**Density and lattice parameter a of crystals of the CsCl type**

The table below lists the density and lattice parameter a of 7 crystals of the CsCl type, as calculated with PBEsol in the unnamed code. Of the quantities listed, only the mean atomic mass is independent of the calculations, since it is fixed by the formula.

\begin{tabular}{lrrr}
\hline
crystal & density (g/cm³) & a (Å) & mean atomic mass (u) \\
\hline
TiS & 4.9 & 3.010 & 39.96 \\
SiGe & 5.1 & 3.200 & 50.36 \\
InP & 6.2 & 3.388 & 72.90 \\
CsAu & 7.6 & 4.164 & 164.94 \\
CuO & 7.6 & 2.589 & 39.77 \\
AlRu & 8.1 & 2.976 & 64.03 \\
NbAs & 8.7 & 3.180 & 83.91 \\
\hline
\end{tabular}

As a rule, though with some exceptions, the crystals with a higher mean atomic mass are also those with a larger lattice parameter a. One departure concerns AlRu and TiS. With a mean atomic mass of 64.03 u, AlRu exceeds TiS (39.96 u), while its lattice parameter a, at 2.976 Å, is smaller than that of TiS, at 3.010 Å. CsAu stands at the upper end of the range, with a lattice parameter a of 4.164 Å, and CuO at the lower end, with 2.589 Å.